## Calculated volume per atom, transverse speed of sound, elastic constant C33 and bulk modulus of crystals of space group P3m1

The table lists the volume per atom, transverse speed of sound, elastic constant C33 and bulk modulus of 14 crystals of space group P3m1. All values were calculated with PET-MAD-S 1.6 in UPET 0.3.1.

```
crystal     volume per atom (Å³)  transverse speed of sound (km/s)  C33 (GPa)  bulk modulus (GPa)
Ti3Mo3C2N4                  10.1                              4.97      563.1               284.7
HfTi2CN2                    10.5                              4.50      423.1               245.5
YSc2In3N6                   12.4                              4.03      358.1               180.9
Al2BAsP2                    18.3                              4.45      221.7                93.3
Si5Ge                       20.6                              4.32      172.6                84.6
InAuPtSn                    21.5                              1.50      195.7                89.4
Si3Sn                       23.6                              3.37      165.8                71.6
GaIn2As2P                   25.6                              2.43      123.6                60.5
Mg6Se5S                     25.7                              2.38       73.2                48.8
MgHg7Se2S6                  26.6                              1.40       82.1                52.2
Cd8Te4SeS3                  30.5                              1.51       75.2                45.0
Hg2TeS                      30.7                              1.33       78.2                43.2
Al5In3Sb8                   31.5                              2.26       97.6                48.4
Ga2InBi3                    34.2                              1.75       77.9                38.9
```

Of all entries, Ga2InBi3 has the largest volume per atom (34.2 Å³) and Ti3Mo3C2N4 the smallest volume per atom (10.1 Å³). As a rule, a higher bulk modulus comes with a smaller volume per atom here, with some exceptions.

InAuPtSn and Si5Ge go against this. InAuPtSn has the higher bulk modulus (89.4 GPa against 84.6 GPa), yet its volume per atom is larger (21.5 Å³ against 20.6 Å³). Averaged over the 3 crystals that contain nitrogen, the volume per atom is 11.0 Å³. For the others it is 26.3 Å³. These calculations do not show whether all of these crystals can be made. Some of them exist only on paper.